# Calculated change in volume per atom and distance to the site's neighbours for point defects in crystals that contain antimony

Calculated change in volume per atom and distance to the site's neighbours for 6 point defects in crystals that contain antimony are tabulated here. Method: MS2, program: GPAW.

| crystal | crystal structure | defect | change in volume (%) | mean distance to neighbours (Å) |
|---|---|---|---|---|
| Li3Sb | P6_3/mmc | 16.7% Mg | 6.796 | 3.008 |
| InSb | I-4m2 | 25% Pb, +1.5% biaxial strain in the (001) plane | 3.500 | 2.965 |
| GaSb | zinc blende | 25% Sn | 7.466 | 2.845 |
| YPtSb | half-Heusler | 25% Ge | −1.531 | 2.789 |
| In2SbAs | P3m1 | 25% Zn | −6.997 | 2.562 |
| Ga3Sb2As | Imm2 | Si-doped, cell of 30 atoms | 0.249 | 2.525 |

The change in volume per atom spans −6.997 % (In2SbAs with 25% Zn) to 7.466 % (GaSb with 25% Sn). The distance to the site's neighbours and the change in volume per atom tend to rise together, with some exceptions. Not every pair follows this. For Li3Sb with 16.7% Mg the distance to the site's neighbours is 3.008 Å, for GaSb with 25% Sn it is 2.845 Å, yet the change in volume per atom of Li3Sb with 16.7% Mg, at 6.796 %, is smaller than the 7.466 % of GaSb with 25% Sn.